### Films with (11-20) faces: minimum direct gap and electron affinity

Below are 7 films with (11-20) faces. For each one the table gives the minimum direct gap and electron affinity, as calculated with PBE+D3 in SIESTA.

| crystal | crystal structure | film | minimum direct gap (eV) | electron affinity (eV) |
|---|---|---|---|---|
| GaAgBrN(11-20) | R3m | 6.7 Å | 0.997 | 4.8 |
| CdHgSeS(11-20) | R3m | 8.5 Å | 1.217 | 4.5 |
| CdHgTeS(11-20) | R3m | 8.7 Å | 1.117 | 4.3 |
| Cd2PI(11-20) | R3m | 8.7 Å | 1.471 | 3.7 |
| MgZnTe2(11-20) | P3m1 | 4.4 Å | 3.059 | 2.7 |
| BaAg2S2(11-20) | P-3m1 | 8.8 Å | 1.283 | 2.7 |
| NaBiS2(11-20) | R-3m | 4.0 Å | 2.488 | 2.4 |

In most cases, the crystals with a larger minimum direct gap show a smaller electron affinity. Exceptions exist. For CdHgSeS(11-20), the minimum direct gap is 1.217 eV and the electron affinity 4.5 eV, for CdHgTeS(11-20) they are 1.117 eV and 4.3 eV, so the minimum direct gap of CdHgSeS(11-20) is larger while its electron affinity is larger.